## Computed change in volume per atom, gap between filled and empty levels, distance to the site's neighbours and maximum atomic spin moment of selected point defects in crystals that contain oxygen

This table holds calculated change in volume per atom, gap between filled and empty levels, distance to the site's neighbours and maximum atomic spin moment for 10 point defects in crystals that contain oxygen. The calculations used r2SCAN as implemented in the unnamed code.

| crystal | crystal structure | defect | change in volume (%) | gap between filled and empty levels (eV) | mean distance to neighbours (Å) | max. spin moment of an atom (μB) |
|---|---|---|---|---|---|---|
| CsBe2BO3F2 | R32 | Cl-doped, cell of 36 atoms | 3.229 | 0.156 | 1.79 | 0.1 |
| Ta2O5 | Pmmn | 25% Al | -3.732 | 0.000 | 1.91 | 1.0 |
| TiO2 | P6_422 | 5.56% F | 0.937 | 0.088 | 1.94 | 0.2 |
| MgRh2O4 | spinel | Cu-doped, cell of 56 atoms | -0.120 | 0.000 | 2.03 | 0.3 |
| SnSiO4 | Cmmm | Nb-doped, cell of 24 atoms | 0.054 | 0.935 | 2.03 | 0.5 |
| Mg2SiO4 | P-3m1 | In-doped, cell of 42 atoms | 2.562 | 0.000 | 2.04 | 0.2 |
| Li2PdO2 | Immm | N-doped, cell of 45 atoms | 0.514 | 1.014 | 2.04 | 0.4 |
| GeO2 | P4_2/mnm | Na-doped, cell of 48 atoms | 2.518 | 0.000 | 2.10 | 0.4 |
| In2Si2O7 | C2/m | As-doped, cell of 44 atoms | 3.523 | 1.251 | 2.21 | 0.3 |
| Cu2O | Pn-3m | Sb-doped, cell of 24 atoms | 4.947 | 0.000 | 2.25 | 0.2 |

The gap between filled and empty levels and the change in volume per atom show no consistent connection here. The 3 crystals that contain silicon have a mean gap between filled and empty levels of 0.729 eV, the others one of 0.180 eV.